## Crystals that contain cobalt: density, mean nearest-neighbour distance and density of states near the Fermi level

Here we collect the density, mean nearest-neighbour distance and density of states near the Fermi level of 9 crystals that contain cobalt. Every value was calculated with WC, using SIESTA.

```
crystal,structure,density (g/cm³),mean nearest-neighbour distance (Å),DOS within 0.2 eV of the Fermi level (states/eV per atom)
TaCo6Mo,P4/mmm,11.479,2.502,1.0
MnCo,WC type,9.367,2.410,1.3
CoCu,C2,9.326,2.439,0.9
CoCu,CsCl type,9.272,2.424,0.8
TiCoNi2Ge4,Pm,7.640,2.408,0.7
CoNi3B4,Pm,7.334,1.951,0.5
Fe3CoB4,Pm,7.191,1.960,0.7
TiCoNi2Si4,Pm,5.525,2.346,0.6
Ti2Al3Co,P4mm,4.476,2.615,0.8
```

On the whole, crystals with a higher density of states near the Fermi level also have a larger mean nearest-neighbour distance, though not every pair follows this. MnCo goes against this: its density of states near the Fermi level is higher than that of Ti2Al3Co (1.3 states/eV per atom against 0.8 states/eV per atom), yet its mean nearest-neighbour distance is smaller (2.410 Å against 2.615 Å). Looking down the mean nearest-neighbour distance column, the largest value belongs to Ti2Al3Co (2.615 Å) and the smallest to CoNi3B4 (1.951 Å).